### Point defects in crystals that contain oxygen: defect formation energy and gap between filled and empty levels

Here we give the defect formation energy and gap between filled and empty levels of 12 point defects in crystals that contain oxygen. The values come from PBE calculations in Quantum ESPRESSO.

| crystal | crystal structure | defect | defect formation energy (eV) | gap between filled and empty levels (eV) |
|---|---|---|---|---|
| MgZnH4O4 | – | O vacancy (2-fold site), sheet, cell of 19 atoms | 3.454 | 2.5 |
| Sc2TiSiO7 | Cm | O vacancy (site 3 of 5), cell of 32 atoms | 5.428 | 2.2 |
| SiO2 | P4_2/mnm | F interstitial, +1.2% biaxial strain in the (001) plane, cell of 25 atoms | 5.117 | 1.1 |
| YTaO4 | P2/c | O vacancy (3-fold site), cell of 23 atoms | 6.506 | 1.0 |
| Lu2Si2O7 | C2/m | Si vacancy, cell of 32 atoms | 15.524 | 0.4 |
| Zr2HfTiO8 | Cmm2 | O vacancy (site 4 of 4), cell of 23 atoms | 6.373 | 0.3 |
| ScAlO3 | R3c | Al vacancy, cell of 39 atoms | 11.640 | 0.1 |
| SrTiO3 | P4mm | Li interstitial, cell of 41 atoms | 0.805 | 0.0 |
| MgZnCdO3 | Cm | Cd vacancy (site 1 of 2), cell of 35 atoms | 4.333 | 0.0 |
| Ba2ZrSnO6 | P4/mmm | Zr vacancy, cell of 39 atoms | 15.609 | 0.0 |
| Y2O3 | R-3c | Y vacancy, cell of 29 atoms | 4.202 | 0.0 |
| AlGaO3 | R3c | Ga vacancy, cell of 39 atoms | 8.443 | 0.0 |

We see no clear link between the defect formation energy and the gap between filled and empty levels in these data.